**Table of minimum direct gaps for crystals that contain indium**

The table lists minimum direct gaps for 11 crystals that contain indium, calculated with HSE06 in VASP 6.6.1. Structural relaxation was performed separately, with LDA. The mean atomic mass is not a calculated result. It follows directly from the chemical formula.

<table>
<tr><th>crystal</th><th>structure</th><th>mean atomic mass (u)</th><th>minimum direct gap (eV)</th></tr>
<tr><td>Sc2AlInO6</td><td>R3</td><td>32.8</td><td>5.530</td></tr>
<tr><td>InCuO2</td><td>P6_3/mmc</td><td>52.6</td><td>2.888</td></tr>
<tr><td>Sc2AlInN4</td><td>P2/m</td><td>36.0</td><td>2.723</td></tr>
<tr><td>InAlN2</td><td>I-42d</td><td>42.5</td><td>2.720</td></tr>
<tr><td>ScInN2</td><td>Cm</td><td>46.9</td><td>2.565</td></tr>
<tr><td>ScInN2</td><td>P4/mmm</td><td>46.9</td><td>2.255</td></tr>
<tr><td>AlIn3N4</td><td>Cm</td><td>53.4</td><td>1.554</td></tr>
<tr><td>AlGa2InAs4</td><td>Cm</td><td>72.6</td><td>1.539</td></tr>
<tr><td>Ga2In4As3P3</td><td>Cm</td><td>76.4</td><td>1.260</td></tr>
<tr><td>InTlSe2</td><td>I4/mcm</td><td>119.3</td><td>0.829</td></tr>
<tr><td>AlGa3In2Sb6</td><td>P3m1</td><td>99.7</td><td>0.629</td></tr>
</table>

Crystals with a higher mean atomic mass mostly have a smaller minimum direct gap. The tendency does not hold for InCuO2 compared with InAlN2. Although the mean atomic mass of InCuO2 is higher (52.6 u against 42.5 u), its minimum direct gap, 2.888 eV, is larger than the 2.720 eV of InAlN2. Calculations of this kind do not show whether all of these crystals can be made. Some of them exist only on paper.